The table below lists ionisation energy, mean nearest-neighbour distance and electron affinity for 9 sheets that contain bismuth, all calculated with r2SCAN+D3(BJ) in VASP.

| crystal | form | ionisation energy (eV) | mean nearest-neighbour distance (Å) | electron affinity (eV) |
|---|---|---|---|---|
| BiIO | single layer | 6.57 | 2.687 | 4.641 |
| Bi2S3 | 3 layers | 6.32 | 2.773 | 5.246 |
| Bi2Se3 | 3 layers | 5.80 | 2.896 | 5.042 |
| BiSbTeSe2 | single layer | 5.77 | 2.896 | 4.628 |
| Bi5SbTe9 | single layer | 5.43 | 3.070 | 4.284 |
| Bi2Te2Se | 2 layers | 5.37 | 3.051 | 4.538 |
| Bi2Te3 | 3 layers | 5.20 | 3.098 | 4.391 |
| BiSbTe2Se | 2 layers | 5.13 | 2.964 | 4.421 |
| BiSbTe3 | 2 layers | 5.05 | 3.016 | 4.308 |

The ionisation energy is highest for BiIO, at 6.57 eV, and lowest for BiSbTe3, at 5.05 eV. Sorting by ionisation energy mostly sorts by electron affinity as well: crystals with a higher ionisation energy generally show a larger electron affinity.

Bi5SbTe9 and BiSbTe2Se are a case where it does not hold. Bi5SbTe9 has 5.43 eV for ionisation energy and BiSbTe2Se has 5.13 eV, yet the electron affinity of Bi5SbTe9 is smaller, at 4.284 eV against 4.421 eV. If we split the table, the 6 crystals that contain tellurium come to 5.33 eV on average for ionisation energy, and the remaining ones to 6.23 eV.